# Calculated shear modulus and elastic constant C44 for crystals that contain silicon

For 10 crystals that contain silicon, shear modulus and elastic constant C44 were calculated with CHGNet 0.3.0, using the chgnet package. The table gives the results.

| crystal | shear modulus (GPa) | C44 (GPa) |
|---|---|---|
| SiO2 (P3_121) | 37.78 | 43.40 |
| Mg2Si (antifluorite) | 7.94 | 6.34 |
| Ni3Si (Cu3Au type) | 45.66 | 59.57 |
| FeSi (P2_13) | 29.95 | 38.75 |
| WSi2 (P6_422) | 23.14 | 12.01 |
| MoSi2 (P6_222) | 29.19 | 21.70 |
| WSi2 (P6_222) | 18.86 | 6.52 |
| CoSi2 (fluorite) | 25.64 | 25.94 |
| Fe3Si (Cu3Au type) | 33.41 | 78.51 |
| SiGe (rock salt) | 22.12 | 14.62 |

As a rule, where the shear modulus is higher, the elastic constant C44 is higher too. Against the trend, SiO2 has a higher shear modulus than Fe3Si, 37.78 GPa against 33.41 GPa, and an elastic constant C44 that is lower, 43.40 GPa against 78.51 GPa.